Calculated volume per atom and density for crystals that contain aluminium

This entry collects volume per atom and density of 11 crystals that contain aluminium. We calculated everything with PET-OMAD-S, using UPET 0.3.1. Mean atomic mass is worked out from the formula, not computed in the runs.

| crystal | volume per atom (Å³) | density (g/cm³) | mean atomic mass (u) |
|---|---|---|---|
| AlB2AsP2 (Imm2) | 14.8 | 3.47 | 31 |
| Al6GaBN8 (Pm) | 10.0 | 3.68 | 22 |
| AlBiO4 (I-4) | 19.4 | 4.28 | 50 |
| InAlSb2 (F-43m) | 31.8 | 5.04 | 96 |
| Al5InN6 (C2/m) | 9.0 | 5.12 | 28 |
| YAlGe (Cmcm) | 19.8 | 5.27 | 63 |
| BaZrAl2O6 (R32) | 10.8 | 5.82 | 38 |
| Al2CoCu (Cmme) | 12.1 | 6.04 | 44 |
| AlCo (P2_13) | 11.7 | 6.09 | 43 |
| BaHfAl2O6 (R32) | 10.8 | 7.19 | 47 |
| TaAl (CsCl type) | 16.4 | 10.53 | 104 |

InAlSb2 comes out with the largest volume per atom, 31.8 Å³. The smallest volume per atom belongs to Al5InN6, at 9.0 Å³. Volume per atom and mean atomic mass tend to go up together here: where the volume per atom is larger, the mean atomic mass is mostly higher as well. AlB2AsP2 and BaHfAl2O6 don't fit this. The volume per atom of AlB2AsP2 is larger (14.8 Å³ vs. 10.8 Å³), but its mean atomic mass of 31 u is lower than the 47 u of BaHfAl2O6. Keep in mind that these calculations say nothing about whether every crystal here can actually be made. Some exist only on paper.